Listed below are the degree of spin polarisation near the Fermi level, density of states near the Fermi level and maximum atomic spin moment of 15 crystals that contain cobalt, each computed at the WC level with FLEUR. These calculations were performed on structures previously relaxed with PBEsol.

```
crystal         structure  degree of spin polarisation (%)  DOS within 0.2 eV of the Fermi level (states/eV per atom)  max. spin moment of an atom (μB)
CoNi3            P6_3/mmc                            78.35                                                      1.512                             1.769
CoMoSi       half-Heusler                            18.52                                                      1.500                             0.185
Co2RhIr                Cm                             4.13                                                      1.436                             1.171
Co2Ni3Pd             P3m1                            72.06                                                      1.208                             1.800
MnFeCo               I4mm                            30.74                                                      1.190                             2.249
CoNiPt2              P3m1                            64.91                                                      1.158                             1.964
Co4CuPdPt2           P2/m                            68.33                                                      1.093                             1.832
CoNi                 R-3m                            70.14                                                      1.072                             1.657
Fe3Co2Pd            P-3m1                            74.45                                                      1.067                             2.794
CoCu3                Pmm2                            54.45                                                      0.837                             1.440
Cd2Fe3Co3C2          P4mm                            61.15                                                      0.823                             1.512
MnFeCoNi5            Pmm2                             9.80                                                      0.818                             3.003
CoCu3               P-6m2                            44.58                                                      0.621                             1.531
VAlCo2            Heusler                            85.62                                                      0.520                             0.890
Al2CoIr            P4/mmm                            19.08                                                      0.310                             0.265
```

With 1.512 states/eV per atom, CoNi3 showed the highest density of states near the Fermi level of all entries. At the other end, the density of states near the Fermi level of Al2CoIr was 0.310 states/eV per atom. No clear relation between the maximum atomic spin moment and the density of states near the Fermi level was found in this table.